Here are calculated maximum atomic spin moment and gap between filled and empty levels for 8 point defects in crystals that contain hafnium. The calculations were done with PBE in CP2K 2026.2. I used structures that had already been relaxed with PBEsol.

```
crystal,crystal structure,defect,max. spin moment of an atom (μB),gap between filled and empty levels (eV)
Hf2SiSnO8,I-4m2,"In-doped, cell of 48 atoms",0.12,0.000
ZrHfO4,P-4m2,25% Bi,0.20,0.232
HfSi2SnO8,I-4m2,"B-doped, cell of 36 atoms",0.25,0.252
Hf2SiGeO8,I-4,"Hf vacancy (site 1 of 2), cell of 23 atoms",0.00,0.000
HfTiPb2O6,R3m,25% Ag,0.34,0.190
HfTi3O8,Cm,16.7% Sb,0.27,0.000
ZrHf3O8,Pmm2,6.25% N,0.71,0.315
HfSiO4,P2_1,"Fe-doped, cell of 24 atoms",3.09,1.242
```

On the whole, gap between filled and empty levels rises with maximum atomic spin moment in this table, with some exceptions. One exception is HfTiPb2O6 with 25% Ag: its maximum atomic spin moment is larger than that of B-doped HfSi2SnO8 (0.34 μB against 0.25 μB), yet its gap between filled and empty levels is smaller (0.190 eV against 0.252 eV).